**Comparing crystals of space group Ibam that contain phosphorus by volume per atom, formation energy and maximum atomic spin moment**

In this example, VASP and PBE were used to calculate the volume per atom, formation energy and maximum atomic spin moment for 8 crystals of space group Ibam that contain phosphorus, and the results are collected in the table below. Unlike the other columns, the mean atomic mass comes from the formula alone, not from the calculations.

```json
[
  {"crystal": "K2LiCoP2", "volume per atom (Å³)": 21.82, "formation energy (eV/atom)": -0.402, "mean atomic mass (u)": 34, "max. spin moment of an atom (μB)": 0.01},
  {"crystal": "Ca2Fe2CuP4", "volume per atom (Å³)": 16.17, "formation energy (eV/atom)": -0.734, "mean atomic mass (u)": 42, "max. spin moment of an atom (μB)": 0.00},
  {"crystal": "Na3VP2", "volume per atom (Å³)": 21.77, "formation energy (eV/atom)": -0.437, "mean atomic mass (u)": 30, "max. spin moment of an atom (μB)": 0.18},
  {"crystal": "Y2CoNi2P5", "volume per atom (Å³)": 14.84, "formation energy (eV/atom)": -0.808, "mean atomic mass (u)": 51, "max. spin moment of an atom (μB)": 0.00},
  {"crystal": "Cr4PtPC2", "volume per atom (Å³)": 10.50, "formation energy (eV/atom)": 0.164, "mean atomic mass (u)": 57, "max. spin moment of an atom (μB)": 1.05},
  {"crystal": "Ba2Co3As2P2", "volume per atom (Å³)": 22.74, "formation energy (eV/atom)": -0.670, "mean atomic mass (u)": 74, "max. spin moment of an atom (μB)": 0.00},
  {"crystal": "Cs2VP2", "volume per atom (Å³)": 34.80, "formation energy (eV/atom)": -0.506, "mean atomic mass (u)": 76, "max. spin moment of an atom (μB)": 1.09},
  {"crystal": "Y2Ni3P5", "volume per atom (Å³)": 15.07, "formation energy (eV/atom)": -0.769, "mean atomic mass (u)": 51, "max. spin moment of an atom (μB)": 0.00}
]
```

The highest formation energy belongs to Cr4PtPC2, at 0.164 eV/atom. At the other end sits Y2CoNi2P5, whose formation energy of −0.808 eV/atom is the lowest in the table. One trend stands out: when the formation energy is higher, the maximum atomic spin moment is in most cases larger too. Not every pair follows it. Compare K2LiCoP2 and Cs2VP2: the formation energy of K2LiCoP2 is −0.402 eV/atom, that of Cs2VP2 is −0.506 eV/atom, but for the maximum atomic spin moment we find 0.01 μB for K2LiCoP2 and 1.09 μB for Cs2VP2, so the maximum atomic spin moment of K2LiCoP2 is smaller. These results do not tell us which of the crystals can be made. Some of them have only ever existed on paper.